Using PBEsol in VASP, we calculated the basal-plane thermal expansion coefficient at 300 K and bulk modulus of 9 crystals of space group P-3m1, and the results are collected in the table below.

| crystal | basal-plane thermal expansion coefficient at 300 K (×10⁻⁶/K) | bulk modulus (GPa) |
|---|---|---|
| CdPb2SeS2 | 15.9 | 65 |
| Mg3As2 | 15.0 | 57 |
| Sr2CaBi2 | 14.5 | 30 |
| CaMg2As2 | 11.7 | 53 |
| CaBe2As2 | 10.0 | 75 |
| ZrTaN2 | 9.1 | 290 |
| TaMoC2 | 8.1 | 336 |
| Sc2AlN3 | 7.7 | 225 |
| Hf2TaC2N | 4.8 | 293 |

The basal-plane thermal expansion coefficient at 300 K and the bulk modulus pull in opposite directions for most of these crystals, a larger basal-plane thermal expansion coefficient at 300 K generally coming with a lower bulk modulus. The comparison of CdPb2SeS2 with Sr2CaBi2 goes against the trend. With 15.9 ×10⁻⁶/K to 14.5 ×10⁻⁶/K, CdPb2SeS2 has the larger basal-plane thermal expansion coefficient at 300 K, but with 65 GPa to 30 GPa, its bulk modulus is the higher of the two. Averaged over the 3 crystals that contain tantalum, the bulk modulus is 306 GPa. For the others, it is 84 GPa. For bulk modulus, TaMoC2 sits at the upper end of the table with 336 GPa and Sr2CaBi2 at the lower end with 30 GPa.